## Table of band gap and ionisation energy for sheets that contain titanium

This section reports calculated values of the band gap and ionisation energy for 9 sheets that contain titanium. All calculations were carried out in VASP 6.6.1 at the HSE06 level. All calculations used structures that had previously been relaxed with PBE+D3(BJ).

| crystal | form | band gap (eV) | ionisation energy (eV) |
|---|---|---|---|
| TiSe2 | turned 180°, Se over Se | 1.177 | 6.49 |
| TiS3 | 2 layers | 1.117 | 5.84 |
| Hf2TiSnS8 | 2 layers | 1.208 | 6.86 |
| TiIrBr6 | single layer | 2.493 | 6.68 |
| HfTiS4 | 3 layers | 0.985 | 6.48 |
| TiS2 | single layer | 0.579 | 6.05 |
| HfTiN2Cl2 | 2 layers | 2.189 | 6.99 |
| Hf3TiS8 | 2 layers | 1.440 | 6.72 |
| TiBrN | single layer | 1.621 | 6.93 |

- Of all crystals listed, TiIrBr6 shows the largest band gap (2.493 eV). At the other end of the range stands TiS2, with 0.579 eV.
- As a rule, though not without exceptions, a larger band gap is accompanied by a higher ionisation energy.
- Against this tendency, TiIrBr6 has a larger band gap than Hf2TiSnS8 (2.493 eV and 1.208 eV) but a lower ionisation energy (6.68 eV and 6.86 eV).
- A comparison of group means shows that the 5 crystals that contain sulfur average 1.066 eV in band gap, and the others 1.870 eV.